The table lists the distance to the site's neighbours and density of states near the Fermi level of 10 tin-doped crystals that contain platinum, calculated with r2SCAN in the unnamed code.

```
crystal      crystal structure                                                              defect  mean distance to neighbours (Å)  DOS within 0.4 eV of the Fermi level (states/eV per atom)
Al6Ni2CuPt                P3m1                                          Sn-doped, cell of 30 atoms                             2.54                                                      0.199
AlCuPt2                 P4/mmm                                          Sn-doped, cell of 32 atoms                             2.76                                                      0.211
Zn3Al2Pt3                   Pm                                          Sn-doped, cell of 32 atoms                             2.85                                                      0.280
Li2Ga4PtRh                R-3m  Sn-doped, +2% biaxial strain in the (0001) plane, cell of 32 atoms                             2.91                                                      0.303
AlPt2                     Pnma                                          Sn-doped, cell of 24 atoms                             2.76                                                      0.335
In2Pt             antifluorite                                          Sn-doped, cell of 24 atoms                             2.98                                                      0.353
Ba2SrPt3Sb3                R32                                          Sn-doped, cell of 36 atoms                             2.61                                                      0.519
AlPt3               Cu3Au type                                          Sn-doped, cell of 32 atoms                             2.81                                                      0.560
MnPt3               Cu3Au type                                          Sn-doped, cell of 32 atoms                             2.80                                                      0.587
TiPt3               Cu3Au type                                          Sn-doped, cell of 32 atoms                             2.83                                                      0.890
```

Distance to the site's neighbours ranges from 2.54 Å for Sn-doped Al6Ni2CuPt to 2.98 Å for Sn-doped In2Pt. In this table, distance to the site's neighbours and density of states near the Fermi level show no clear relation.